The band gap, Fermi velocity and shear modulus shown for these 6 crystals with the half-Heusler structure are calculated values, obtained with LDA in VASP. Mean atomic masses are fixed by the formula alone and are not outputs of the calculations.

| crystal | mean atomic mass (u) | band gap (eV) | mean Fermi velocity (×10⁵ m/s) | shear modulus (GPa) |
|---|---|---|---|---|
| PtMoSi | 106 | 0.0 | 2.57 | 7.77 |
| AlCuAu | 96 | 0.0 | 11.76 | 3.80 |
| AlCuAg | 66 | 0.0 | 11.65 | 10.32 |
| MgPtSb | 114 | 0.0 | 8.17 | 38.77 |
| MgNiSb | 68 | 0.0 | 7.11 | 52.23 |
| AlCuRh | 64 | 0.0 | 5.91 | 7.34 |

At the top stands MgNiSb, whose shear modulus of 52.23 GPa is the highest in the table. At the other end lies AlCuAu, at 3.80 GPa. As far as this table goes, shear modulus and mean atomic mass appear unrelated. The 3 crystals that contain copper have a mean shear modulus of 7.15 GPa, against 32.92 GPa for the rest. Measured band gaps are usually larger than those calculated with LDA.